The table that follows reports the minimum direct gap and effective hole mass of 7 crystals of space group P3m1 that contain arsenic, each calculated with PBE in FLEUR. All structures had previously been relaxed with PBEsol, a different method from the one used for the properties.

| crystal | minimum direct gap (eV) | hole mass (mₑ) |
|---|---|---|
| Al3AsP2 | 2.42 | 0.32 |
| Al3As2P | 2.17 | 0.28 |
| BaInAs | 0.79 | 0.25 |
| Al3SbAs2 | 0.74 | 0.23 |
| CaMg2BiAs | 0.61 | 0.18 |
| Al2SbAs | 0.33 | 0.23 |
| AlGaSbAs | 0.31 | 0.13 |

The minimum direct gap ranges from 0.31 eV for AlGaSbAs up to 2.42 eV for Al3AsP2. There is a broad tendency for the effective hole mass to be larger in crystals whose minimum direct gap is larger. The trend does not hold for CaMg2BiAs and Al2SbAs. Although the minimum direct gap of CaMg2BiAs, 0.61 eV, is larger than that of Al2SbAs, 0.33 eV, its effective hole mass is smaller, at 0.18 mₑ against 0.23 mₑ. For the 3 crystals that contain antimony, the mean minimum direct gap comes to 0.46 eV, against 1.50 eV for all others.